### Table of point defects in crystals that contain silicon with their change in volume per atom, distance to the site's neighbours and substitution energy

For 8 point defects in crystals that contain silicon, the table gives the change in volume per atom, distance to the site's neighbours and substitution energy that MACE-MPA-0 calculations in MACE yield.

| crystal | crystal structure | defect | change in volume (%) | mean distance to neighbours (Å) | substitution energy (eV) |
|---|---|---|---|---|---|
| Mo3Si | Pm-3n | Ga-doped, cell of 32 atoms | 0.47 | 2.78 | 0.547 |
| Ti3MoSi4 | Pmmm | Nb-doped, −1.5% biaxial strain in the (010) plane, cell of 32 atoms | 0.44 | 2.80 | -0.239 |
| Al2SiO5 | Pnnm | Ga-doped, cell of 32 atoms | 1.15 | 2.02 | 3.021 |
| Ba3Si4 | P4_2/mnm | La-doped, cell of 28 atoms | -2.27 | 3.27 | -0.396 |
| SiGe3 | P3m1 | As-doped, cell of 32 atoms | 0.20 | 2.53 | -0.091 |
| Ta2Si | Ibam | As-doped, −1% biaxial strain in the (100) plane, cell of 24 atoms | 0.26 | 2.63 | 0.962 |
| Si3N4 | P6_3/m | O-doped, cell of 42 atoms | 0.38 | 1.82 | -2.106 |
| HfSi4C5 | I-4 | B-doped, cell of 40 atoms | 0.54 | 2.03 | 1.343 |

Crystals with a higher substitution energy mostly have a larger change in volume per atom as well. The tendency does not hold for As-doped SiGe3 and O-doped Si3N4. Although As-doped SiGe3 has a higher substitution energy (-0.091 eV against -2.106 eV), its change in volume per atom is smaller than that of O-doped Si3N4 (0.20 % against 0.38 %). The lowest substitution energy belongs to O-doped Si3N4 (-2.106 eV), the highest substitution energy to Ga-doped Al2SiO5 (3.021 eV).

The defects are neutral, and their energies refer to atoms exchanged with the pure elements.